Density of states near the Fermi level and maximum atomic spin moment across films with (111) faces

We calculated the density of states near the Fermi level and maximum atomic spin moment of 14 films with (111) faces with WC, using FLEUR, and collected the results in the table below. The crystal structures were relaxed beforehand with PBE.

| crystal | crystal structure | film | DOS within 0.2 eV of the Fermi level (states/eV per atom) | max. spin moment of an atom (μB) |
|---|---|---|---|---|
| Co2WSi3(111) | – | 12 Å, W at the surface | 0.5 | 0.000 |
| FeSi2(111) | fluorite | 15.6 Å | 0.9 | 0.000 |
| Ti4Ta2Ni3(111) | – | 10 Å, Ta at the surface | 1.8 | 0.187 |
| Ni2Au3(111) | – | 12 Å, Ni at the surface | 1.5 | 0.708 |
| Ni(111) | fcc | 4.1 Å | 2.0 | 0.741 |
| Ni3Pt(111) | Cu3Au type | 8.4 Å | 1.7 | 0.769 |
| Co2Ag(111) | – | 7 Å, Co at the surface | 2.0 | 1.976 |
| CoRh(111) | – | 9 Å, Co at the surface | 1.7 | 2.001 |
| Fe3Ge(111) | Cu3Au type | 10.5 Å | 0.6 | 2.332 |
| Fe(111) | bcc | 9.0 Å | 1.2 | 2.804 |
| FeNi3(111) | Cu3Au type | 4.1 Å | 1.2 | 2.897 |
| Fe3Pd(111) | Cu3Au type | 6.5 Å | 1.3 | 2.905 |
| Fe2Ag(111) | – | 7 Å, Fe at the surface | 1.7 | 3.147 |
| MnPt3(111) | Cu3Au type | 11.3 Å | 0.9 | 4.018 |

The density of states near the Fermi level does not follow the maximum atomic spin moment in any clear way.